# Calculated Poisson's ratio and lattice parameter a of crystals of space group Pmn2_1 that contain antimony

In the table, 11 crystals of space group Pmn2_1 that contain antimony are given with their Poisson's ratio and lattice parameter a, which were obtained from PET-OMat-S calculations in UPET 0.3.1.

| crystal | Poisson's ratio | a (Å) |
|---|---|---|
| Ga2SbAs | 0.2337 | 4.24 |
| GaAlSb2 | 0.2448 | 4.39 |
| RuSbAs | 0.2509 | 3.14 |
| Al2SbAs | 0.2529 | 4.23 |
| GaIn2Sb2As | 0.2709 | 4.49 |
| Ga2In4Sb3As3 | 0.2710 | 4.43 |
| In2SbAs | 0.2779 | 4.54 |
| Mg2Cu2SnSb | 0.2895 | 4.39 |
| GaNi2Sb | 0.3444 | 3.72 |
| InNiPdSb | 0.3517 | 3.64 |
| InPd2Sb | 0.3781 | 3.93 |

When the lattice parameter a and the Poisson's ratio are compared across the table, no consistent relation is found. The lattice parameter a of In2SbAs, 4.54 Å, is the largest value in the table. At the other end, 3.14 Å is obtained for RuSbAs. A steady rise in lattice parameter a is seen down the group: Al2SbAs 4.23 Å, Ga2SbAs 4.24 Å, In2SbAs 4.54 Å.